The ionisation energy and electron affinity of sheets that contain selenium from calculation

The calculations used PBE+rVV10L as implemented in VASP. They were carried out for 13 sheets that contain selenium. The table gives the resulting ionisation energy and electron affinity. Structures were not relaxed in this step. They had been relaxed beforehand with PBE+D3(BJ).

| crystal | form | ionisation energy (eV) | electron affinity (eV) |
|---|---|---|---|
| WTeSe | 2 layers | 4.114 | 3.4 |
| GaSe | 4 layers | 5.247 | 4.2 |
| Ga4TeSe3 | 2 layers | 5.436 | 4.2 |
| Sb2Se3 | single layer | 5.187 | 4.4 |
| BiSb3Te4Se2 | 2 layers | 4.860 | 4.5 |
| As2Se3 | 4 layers | 5.117 | 4.5 |
| BiSbTe2Se | 2 layers | 4.936 | 4.5 |
| PtSe2 | parallel, Se over Pt | 5.166 | 4.6 |
| SrSbSe3 | 2 layers | 5.974 | 4.7 |
| Bi2TeSe2 | single layer | 5.923 | 4.8 |
| HfSe2 | 4 layers | 5.452 | 5.1 |
| ZrSe2 | single layer | 5.527 | 5.2 |
| SnSe2 | 4 layers | 5.884 | 5.3 |

The electron affinity ranges from 3.4 eV for WTeSe to 5.3 eV for SnSe2. The electron affinity and the ionisation energy tend to rise together. This holds for most, though not necessarily all, entries. BiSb3Te4Se2 does not fit this pattern when set beside GaSe. Its electron affinity is larger, 4.5 eV against 4.2 eV. Its ionisation energy is lower, 4.860 eV against 5.247 eV. Split the table into the 5 crystals that contain tellurium and the others. The mean electron affinity is 4.3 eV in the first group. It is 4.8 eV in the second.